The table lists transverse speed of sound, estimated Vickers hardness, longitudinal speed of sound and Poisson's ratio for 8 crystals of two elements, all calculated with AM05 in VASP.

| crystal | transverse speed of sound (km/s) | estimated Vickers hardness (GPa) | longitudinal speed of sound (km/s) | Poisson's ratio |
|---|---|---|---|---|
| GeSn (zinc blende) | 2.4 | 5 | 4.10 | 0.25 |
| GaAs (zinc blende) | 2.9 | 7 | 4.87 | 0.23 |
| SiGe7 (P-43m) | 3.2 | 7 | 5.25 | 0.21 |
| Si3Ge5 (P-43m) | 3.6 | 8 | 5.93 | 0.21 |
| SnC (zinc blende) | 3.6 | 13 | 6.11 | 0.24 |
| Si7Ge (P-43m) | 4.7 | 9 | 7.89 | 0.22 |
| AlN (wurtzite) | 6.1 | 18 | 10.53 | 0.25 |
| AlN (zinc blende) | 6.1 | 18 | 10.53 | 0.25 |

The 4 crystals that contain germanium have a mean longitudinal speed of sound of 5.79 km/s, against 8.01 km/s for the rest. Sorting by transverse speed of sound roughly sorts by longitudinal speed of sound as well, with a higher transverse speed of sound usually meaning a higher longitudinal speed of sound.